**Crystals of two elements: maximum atomic spin moment, density of states near the Fermi level and degree of spin polarisation near the Fermi level**

For this report, 10 crystals of two elements were studied. Their maximum atomic spin moment, density of states near the Fermi level and degree of spin polarisation near the Fermi level, as calculated with LDA in SIESTA 5.4.2, are shown in the table. A separate method, PBEsol, was used to relax the crystal structures before these calculations were made. Unlike the other columns, the mean atomic mass was not calculated in the runs but simply worked out from the formula.

```
crystal  structure  mean atomic mass (u)  max. spin moment of an atom (μB)  DOS within 0.2 eV of the Fermi level (states/eV per atom)  degree of spin polarisation (%)
Mn3Sn     P6_3/mmc                 70.88                               1.5                                                       1.46                             50.1
CoNi        P4/nmm                 58.81                               1.6                                                       1.30                             71.2
FeNi5         Pmmm                 58.22                               2.6                                                       1.18                             69.1
Co2B        I4/mcm                 42.89                               0.8                                                       1.12                             48.0
Co3Cu5       Im-3m                 61.82                               1.2                                                       1.03                             72.7
Co3Pd2        R-3m                 77.93                               1.8                                                       1.02                             68.5
Co2Ir        P-3m1                103.36                               1.6                                                       1.00                             14.9
Fe3Sn        Fm-3m                 71.56                               2.6                                                       0.88                             32.8
FeB2        P6/mmm                 25.82                               0.5                                                       0.68                             41.3
Mn3P4         Immm                 41.24                               3.4                                                       0.60                              0.8
```

The highest density of states near the Fermi level is found for Mn3Sn and the lowest for Mn3P4, with values of 1.46 states/eV per atom and 0.60 states/eV per atom. As a rough trend, the density of states near the Fermi level is higher for crystals whose degree of spin polarisation near the Fermi level is higher. Co3Cu5 departs from this tendency: its degree of spin polarisation near the Fermi level is higher than that of Mn3Sn (72.7 % against 50.1 %), yet its density of states near the Fermi level is lower (1.03 states/eV per atom against 1.46 states/eV per atom). Another case that does not fit is the comparison of Co3Pd2 with Co2B. Here Co3Pd2 reaches a higher degree of spin polarisation near the Fermi level of 68.5 %, compared with 48.0 % for Co2B, and yet its density of states near the Fermi level of 1.02 states/eV per atom is lower than the 1.12 states/eV per atom of Co2B.